### Calculated maximum shift of a host atom, defect formation energy and maximum gap near the Fermi level of point defects in crystals that contain zinc

For 8 point defects in crystals that contain zinc, the table gives maximum shift of a host atom, defect formation energy and maximum gap near the Fermi level. The values come from PBE calculations that I run in VASP.

| crystal | crystal structure | defect | max. shift of a host atom (Å) | defect formation energy (eV) | max. gap near the Fermi level (eV) |
|---|---|---|---|---|---|
| Mg2Zn3CdO6 | P3m1 | Mg interstitial, cell of 37 atoms | 2.39 | -0.7 | 0.38 |
| ZnTe | I-4m2 | Te vacancy, −1.2% biaxial strain in the (001) plane, cell of 31 atoms | 1.07 | 1.9 | 1.47 |
| MgZn3Se2S2 | P3m1 | Se interstitial, cell of 33 atoms | 0.99 | 2.0 | 1.47 |
| LiZnN | half-Heusler | N vacancy, cell of 47 atoms | 0.12 | 2.5 | 1.31 |
| Mg4ZnS5 | C2/m | S vacancy (next to 5 Mg and 1 Zn), cell of 29 atoms | 1.24 | 3.0 | 1.79 |
| Zn3Cd2S5 | R3m | S vacancy (site 5 of 5), cell of 29 atoms | 0.71 | 3.4 | 1.32 |
| MgZnCdO3 | P3m1 | Cd-on-Mg antisite, cell of 24 atoms | 0.12 | 3.9 | 0.29 |
| MgZnO2 | R3m | O vacancy (next to 1 Mg and 3 Zn), +3% biaxial strain in the (0001) plane, cell of 27 atoms | 0.12 | 4.4 | 1.63 |

I see a tendency for the defect formation energy to be lower in crystals whose maximum shift of a host atom is larger. The S vacancy in Mg4ZnS5 and the Se interstitial in MgZn3Se2S2 go against this: the S vacancy in Mg4ZnS5 has the larger maximum shift of a host atom (1.24 Å against 0.99 Å), yet its defect formation energy is higher, 3.0 eV against 2.0 eV. The defects are neutral, and their energies refer to atoms exchanged with the pure elements.